### Sheets that contain tin: band gap and energy above the bulk

The table below lists the band gap and energy above the bulk of 17 sheets that contain tin, all calculated with rVV10 in VASP.

| crystal | form | band gap (eV) | energy above the bulk (J/m²) |
|---|---|---|---|
| SnBiSbTe4 | 2 layers | 0.4 | 0.44 |
| TiSnSe4 | 2 layers | 0.0 | 0.41 |
| ZrSn3Se8 | single layer | 0.0 | 0.38 |
| MgTiSnTe4 | single layer | 0.0 | 0.47 |
| SnO | 3 layers | 1.8 | 0.41 |
| GeSnSeS | 4 layers | 0.7 | 0.51 |
| CdSnSeS | 2 layers | 0.7 | 0.40 |
| GeSnSb4Se8 | single layer | 0.4 | 0.41 |
| SnPbTeSe2 | 3 layers | 0.0 | 0.55 |
| SnSb2Te4 | single layer | 0.6 | 0.45 |
| SnS2 | single layer | 1.4 | 0.36 |
| VPtSnS6 | 2 layers | 0.0 | 0.45 |
| PtSnSe4 | 2 layers | 0.6 | 0.47 |
| MgGeSn2O4 | single layer | 2.4 | 0.45 |
| CuSnO2 | 4 layers | 0.0 | 0.43 |
| GeSnSb4Te8 | single layer | 0.2 | 0.47 |
| GeSnF4 | single layer | 3.9 | 0.49 |

For energy above the bulk, the extremes are SnPbTeSe2 (0.55 J/m²), with the highest value, and SnS2 (0.36 J/m²), with the lowest value. For these crystals, band gap and energy above the bulk do not follow each other in any clear way. A mean energy above the bulk of 0.48 J/m² applies to the 5 crystals that contain tellurium, against 0.43 J/m² for all other entries.